The table lists the density, mean nearest-neighbour distance, band gap and formation energy of 9 crystals of space group C2/c, calculated with r2SCAN in VASP.

\begin{tabular}{lrrrr}
\hline
crystal & density (g/cm³) & mean nearest-neighbour distance (Å) & band gap (eV) & formation energy (eV/atom) \\
\hline
ScTaO4 & 7.245 & 1.9441 & 4.2 & -3.458 \\
LiInSi2O6 & 4.026 & 1.7052 & 4.6 & -2.693 \\
BaCaPdO3 & 5.918 & 2.1729 & 0.4 & -2.224 \\
YTaS4 & 5.074 & 2.4314 & 0.8 & -1.581 \\
Li7NbAs4 & 3.286 & 2.5537 & 1.7 & -0.846 \\
Li7VAs4 & 3.108 & 2.4825 & 1.2 & -0.801 \\
Sr2InPd2 & 6.478 & 2.9440 & 0.0 & -0.714 \\
K2P4S7 & 2.125 & 2.2681 & 1.7 & -0.522 \\
AlCuAg2 & 8.383 & 2.6171 & 0.0 & -0.031 \\
\hline
\end{tabular}

- In general, the formation energy increases with the mean nearest-neighbour distance, though not in every case.
- The trend does not always hold. Li7NbAs4 has a larger mean nearest-neighbour distance than K2P4S7 (2.5537 Å against 2.2681 Å), yet its formation energy is lower: -0.846 eV/atom compared with -0.522 eV/atom.
- Averaged over the 3 crystals that contain oxygen, the formation energy is -2.792 eV/atom. For the remaining crystals it is -0.749 eV/atom.
- AlCuAg2 and ScTaO4 mark the two ends of the range in formation energy, with -0.031 eV/atom and -3.458 eV/atom.